For 18 crystals of space group C2, the density and volume per atom were calculated with PBEsol using VASP, and the results are given below. No calculation is needed for the mean atomic mass, which follows from the formula. These results do not establish that every listed crystal can be synthesized. Some are known only from calculations.

```
crystal         density (g/cm³)  volume per atom (Å³)  mean atomic mass (u)
Si6GeSnO16                2.779                 15.33                    26
HfSn3Se2S6                5.151                 23.77                    74
WC3O8                     5.189                  9.28                    29
CdCu2GeSe2S2              5.291                 20.96                    67
AlGaAg2Te2Se2             5.591                 26.94                    91
Zr2Zn2CuAg3Se8            5.709                 24.22                    83
Zn4Ge2SnPbAs8             5.745                 24.06                    83
LiSbTe2                   5.758                 27.68                    96
TeSe2                     6.039                 26.17                    95
Zn2CdO3                   6.127                 13.15                    49
LaScHf2O7                 6.359                 15.50                    59
Cd4Hg2Te4SeS              6.431                 31.68                   123
ZnCd4Hg3Te8               6.623                 33.50                   134
Sn2Pb3Te3SeS              7.491                 29.99                   135
ZnCdHg4Te6                8.236                 29.33                   145
TaAlAs                    9.817                 15.95                    94
ZrHfMo2N4                10.127                 10.61                    65
CdAu10Sn                 17.297                 17.61                   183
```

A higher mean atomic mass is, as a rule, accompanied by a larger volume per atom. CdAu10Sn departs from this pattern relative to AlGaAg2Te2Se2. Its mean atomic mass is higher, 183 u against 91 u, while its volume per atom is smaller, 17.61 Å³ against 26.94 Å³. Another case runs against the trend: TaAlAs has a higher mean atomic mass than HfSn3Se2S6 (94 u and 74 u), but the volume per atom of TaAlAs is smaller, with 15.95 Å³ against 23.77 Å³. Averaged over the 7 crystals that contain tellurium, the volume per atom is 29.33 Å³. For the rest it is 17.31 Å³. TeSe2 and TaAlAs have nearly the same mean atomic mass, 95 u and 94 u, but clearly different volumes per atom, 26.17 Å³ and 15.95 Å³. Of all entries, ZnCd4Hg3Te8 has the largest volume per atom (33.50 Å³) and WC3O8 the smallest (9.28 Å³).